**Volume per atom and effective hole mass of crystals of space group Pm: calculated values**

The following table holds the volume per atom and effective hole mass of 9 crystals of space group Pm. The values come from calculations in VASP with r2SCAN.

```
crystal,volume per atom (Å³),hole mass (mₑ)
ZrHfTiGeO8,18.334,3.071
ZrHf2GeO8,19.217,2.898
TaVO5,12.389,1.955
NaAgH2S2,17.759,0.979
AlIn2BN4,11.373,0.401
Be7HgTe8,24.168,0.341
AlInAsP,24.177,0.241
Si5Sn3,25.247,0.141
In8As5P3,27.426,0.076
```

ZrHfTiGeO8 shows the largest effective hole mass in the table, 3.071 mₑ. The smallest effective hole mass, 0.076 mₑ, belongs to In8As5P3. As a tendency, the crystals with the larger effective hole masses have the smaller volumes per atom. The tendency does not hold for ZrHfTiGeO8 compared with AlIn2BN4. Although the effective hole mass of ZrHfTiGeO8 is larger, at 3.071 mₑ against 0.401 mₑ, its volume per atom of 18.334 Å³ is larger than the 11.373 Å³ of AlIn2BN4.